The table lists the calculated band gaps of 7 crystals of space group P1, obtained with optB88-vdW in SIESTA. Before these calculations, the structures were relaxed with PBEsol. The mean atomic mass follows directly from the composition and is not a result of the calculations. Such calculations leave open whether every one of these crystals can be made, and some are known only on paper.

```
crystal        mean atomic mass (u)  band gap (eV)
SnSeS                          76.6           1.37
CdGeAsP                        72.7           0.00
GeSeS                          61.2           1.82
Al3Ga2InAs4P2                  58.1           1.19
Al3Ga2InAs2P4                  50.7           1.47
SiSeS                          46.4           2.66
Ti2NbVO8                       30.6           0.00
```

In the series SiSeS 2.66 eV, GeSeS 1.82 eV, SnSeS 1.37 eV, where one element moves down a group of the periodic table, the band gap falls at each step. Across the table, band gap does not follow mean atomic mass in any evident way. For the 3 crystals that contain sulfur, the mean band gap is 1.95 eV, against 0.67 eV for the others.